Computed minimum direct gaps for crystals that contain selenium

For 16 crystals that contain selenium, the table gives the minimum direct gaps obtained from LDA+SOC calculations in GPAW 26.7.0. Structures used here come from an earlier relaxation with rev-vdW-DF2. The mean atomic mass is not a calculated result but follows from the formula.

```
crystal,structure,mean atomic mass (u),minimum direct gap (eV)
Ge2TeSe,P2_1/m,87.96,0.26
AlGe2SbSe5,P3m1,76.54,0.28
ScGe2SbSe5,P3m1,78.54,0.37
Ge4TeSe2S,Pm,76.02,0.55
GeSe,Cmcm,75.80,0.58
Ge8Se7S,Pm,72.87,0.61
WMo3Te5Se3,P3m1,112.22,0.67
GeSnSe2,Pmn2_1,87.32,0.74
Ge2SeS,Amm2,64.07,0.75
GeSe,Pnma,75.80,0.79
WMo3Se7S,P3m1,88.05,0.81
Zn2GeSe3,P3m1,73.38,1.02
W3MoSe8,P-6m2,106.60,1.04
GeSe,wurtzite,75.80,1.05
MoTeSe,P6_3mc,100.84,1.14
MoSe2,P6_3/mmc,84.63,1.35
```

In this table, the minimum direct gap and the mean atomic mass show no clear relation. The 11 crystals that contain germanium have a mean minimum direct gap of 0.64 eV, the others one of 1.00 eV. Nearly equal in minimum direct gap, at 1.02 eV and 1.04 eV, Zn2GeSe3 and W3MoSe8 still differ clearly in mean atomic mass, at 73.38 u and 106.60 u. The minimum direct gap ranges from 0.26 eV for Ge2TeSe to 1.35 eV for MoSe2.